The table below holds 7 crystals of three elements. Its columns give the band gaps. The values come from calculations with PBE0 in VASP 6.6.1. The crystal structures were relaxed beforehand with PBEsol. The mean atomic mass is not a calculated result. It follows directly from the formula.

```
crystal	structure	mean atomic mass (u)	band gap (eV)
Si5Ge2Sn	Cm	50.5	1.625
Al2SbAs	P3m1	62.7	1.711
Ga2AsP	P3m1	61.3	2.362
Na2MgSe2	Ibam	45.6	3.796
SrSnO3	I4/mcm	50.9	4.221
BaIF	P4/nmm	94.4	5.608
Mg3Hf2O7	Cmc2_1	45.2	6.949
```

The largest band gap in the table is that of Mg3Hf2O7. The smallest is that of Si5Ge2Sn. Compare the mean atomic mass with the band gap. No clear pattern connects the two in this table. Si5Ge2Sn and SrSnO3 are a useful pair. They share nearly the same mean atomic mass (50.5 u and 50.9 u). Yet their band gap is clearly different (1.625 eV and 4.221 eV).